**Calculated ionisation energy and electron affinity of films that contain phosphorus**

For 9 films that contain phosphorus we calculated the ionisation energy and electron affinity with r2SCAN, using VASP. The results are collected in the table below. Structural relaxation had been performed separately, using PBEsol, before the properties were calculated.

| crystal | crystal structure | film | ionisation energy (eV) | electron affinity (eV) |
|---|---|---|---|---|
| AlP(110) | zinc blende | 11.6 Å | 6.019 | 4.5 |
| Al5Sb2P3(100) | I-4m2 | 8.1 Å | 5.126 | 4.3 |
| GaSbP6(11-20) | R3m | 7.3 Å | 5.203 | 4.5 |
| Ga3AsP2(11-20) | P3m1 | 5.8 Å | 5.464 | 4.9 |
| Al2GaIn3As3P3(010) | Cm | 6.1 Å | 5.420 | 4.7 |
| NbP(110) | I4_1md | 8.2 Å | 3.951 | 3.9 |
| Y3P3Se2O10(100) | – | 10 Å, Se at the surface | 4.798 | 2.5 |
| Ga2AsP(010) | Cm | 5.9 Å | 5.698 | 4.5 |
| Nb2AsP(010) | Pc | 14.3 Å | 4.023 | 4.0 |

At 4.9 eV, the electron affinity of Ga3AsP2(11-20) is the largest in the set. The smallest value, 2.5 eV, belongs to Y3P3Se2O10(100). In general, the electron affinity tends to be larger where the ionisation energy is higher. The comparison of AlP(110) with Ga3AsP2(11-20) runs counter to this trend. Although AlP(110) has the higher ionisation energy of the two (6.019 eV against 5.464 eV), its electron affinity is smaller (4.5 eV against 4.9 eV). Ga2AsP(010) and Al2GaIn3As3P3(010) likewise run against the trend, since Ga2AsP(010) has the higher ionisation energy (5.698 eV against 5.420 eV) but a smaller electron affinity (4.5 eV against 4.7 eV). Crystals that contain gallium, of which there are 4, show a mean electron affinity of 4.7 eV, against 3.8 eV for the rest of the table.